Here are the calculated surface energy and work function for 7 films that contain silicon, obtained with PBEsol in Quantum ESPRESSO.

| crystal | crystal structure | film | surface energy (J/m²) | work function (eV) |
|---|---|---|---|---|
| TiWSi4(110) | F222 | 8.1 Å | 2.64 | 4.37 |
| NbWMoSi6(100) | Fmm2 | 6.8 Å | 2.41 | 4.18 |
| TiMo2Si6(001) | C222 | 12.9 Å | 2.34 | 4.40 |
| HfSi(010) | Pnma | 5.6 Å | 2.07 | 3.89 |
| TiNiSi4(11-20) | R-3m | 3.6 Å | 1.64 | 4.34 |
| Ni2RuSi6(10-10) | P-3m1 | 6.7 Å | 1.63 | 4.85 |
| Ba2SiGe(010) | Amm2 | 5.0 Å | 0.74 | 2.30 |

In this table the work function and the surface energy show no clear relation. The surface energy ranges from 0.74 J/m² for Ba2SiGe(010) to 2.64 J/m² for TiWSi4(110).